We used VASP 6.6.1 with SCAN to calculate the band gaps of 15 crystals of space group I-4. The table shows what came out. For the crystal structures we relied on a previous relaxation done with PBEsol. Only the mean atomic mass is not a calculated result here. It follows from the formula alone.

| crystal | mean atomic mass (u) | band gap (eV) |
|---|---|---|
| Ga2CdTe4 | 108.9 | 1.4 |
| GaPO4 | 27.4 | 5.4 |
| Cr2AgBiO8 | 45.7 | 1.4 |
| Mg2SiSnAs4 | 61.9 | 1.5 |
| CaCu2PbSe4 | 86.3 | 0.0 |
| La8SnPb5 | 161.9 | 0.0 |
| Mg2SiSnN4 | 31.4 | 2.5 |
| SrCaW2O8 | 51.9 | 4.6 |
| Mg2SiSnSb4 | 85.3 | 0.8 |
| AlGaCu2S4 | 44.0 | 1.7 |
| AlInHgTe4 | 121.8 | 1.2 |
| ZrHf2SiO8 | 50.4 | 4.7 |
| Al5AsP4 | 33.4 | 1.9 |
| In2HgTe4 | 134.4 | 0.7 |
| Mg2SiSnP4 | 39.9 | 1.9 |

We can follow a single element down its group in Mg2SiSnN4 2.5 eV, Mg2SiSnP4 1.9 eV, Mg2SiSnAs4 1.5 eV, Mg2SiSnSb4 0.8 eV. The band gap decreases at each step. Most of the time, the crystals whose mean atomic mass is higher are the ones whose band gap is smaller. One case that goes against this is ZrHf2SiO8 compared with Al5AsP4. With a mean atomic mass of 50.4 u against 33.4 u, ZrHf2SiO8 has the higher mean atomic mass, but its band gap of 4.7 eV is larger than the 1.9 eV of Al5AsP4. For the 4 crystals in the table that contain oxygen, the mean band gap comes to 4.0 eV. For all the others it is 1.2 eV.